**Calculated density of states near the Fermi level, volume per atom and density of crystals that contain bismuth**

For 6 crystals that contain bismuth, the density of states near the Fermi level, volume per atom and density listed here come from calculations with BLYP, carried out in SIESTA.

```
crystal,structure,DOS within 0.2 eV of the Fermi level (states/eV per atom),volume per atom (Å³),density (g/cm³)
Ca2NbBiO6,P4/mmm,0.122,15.89,4.99
TaPb2BiO6,P4/mmm,0.128,16.47,9.08
Ca2TaBiO6,P4/mmm,0.084,15.83,5.94
Sr2TaBiO6,P4/mmm,0.084,16.28,6.74
HgBiO2,P6_3/mmc,0.490,20.46,8.96
CaZrBi2,R-3m,0.272,32.07,7.11
```

- The 3 crystals in the table that contain tantalum have a mean density of states near the Fermi level of 0.099 states/eV per atom, compared with 0.295 states/eV per atom for the rest.
- There is a general trend linking the two properties. Crystals whose density of states near the Fermi level is higher mostly have a volume per atom that is larger too.
- Not every crystal follows suit. Although Ca2NbBiO6 exceeds Sr2TaBiO6 in density of states near the Fermi level, with 0.122 states/eV per atom against 0.084 states/eV per atom, its volume per atom of 15.89 Å³ is smaller than that of Sr2TaBiO6, which is 16.28 Å³.